### Crystals that contain silicon: minimum direct gaps

None of the values below were measured. The minimum direct gaps of these 12 crystals that contain silicon were calculated with PBE in FLEUR. The structures themselves come from an earlier relaxation with PBEsol. Unlike the other columns, the mean atomic mass needs no calculation, since the formula alone fixes it.

| crystal | mean atomic mass (u) | minimum direct gap (eV) |
|---|---|---|
| SiGe5 (P3m1) | 65.2 | 0.3 |
| Si7Sn (P-4m2) | 39.4 | 0.4 |
| BaAlSiH (P3m1) | 48.4 | 1.2 |
| Si4Ge (R-3m) | 37.0 | 1.3 |
| La2ZnSiO6 (P4/mmm) | 46.7 | 1.5 |
| HfSiGe2O8 (Cmmm) | 40.0 | 2.4 |
| Si2SnC3 (Cmc2_1) | 35.2 | 2.6 |
| Si3SnO8 (Cmmm) | 27.6 | 3.4 |
| HfSi3O8 (Cmmm) | 32.6 | 3.4 |
| MgSiN2 (I-42d) | 20.1 | 3.7 |
| Si3N4 (P6_3/m) | 20.0 | 4.5 |
| Mg4TiSiO8 (F-43m) | 21.5 | 4.7 |

Looking at minimum direct gap alone, Mg4TiSiO8 leads with 4.7 eV, and SiGe5 trails with 0.3 eV. As a rule, the minimum direct gap falls as the mean atomic mass rises in this table. The tendency has exceptions, among them La2ZnSiO6 and Si7Sn. Although the mean atomic mass of La2ZnSiO6 is higher, at 46.7 u against 39.4 u, its minimum direct gap is larger: 1.5 eV against 0.4 eV. For minimum direct gap, the 3 crystals that contain germanium average 1.3 eV, against 2.8 eV for the others. Although Si7Sn and HfSiGe2O8 share nearly the same mean atomic mass (39.4 u and 40.0 u), they differ clearly in minimum direct gap, with 0.4 eV and 2.4 eV.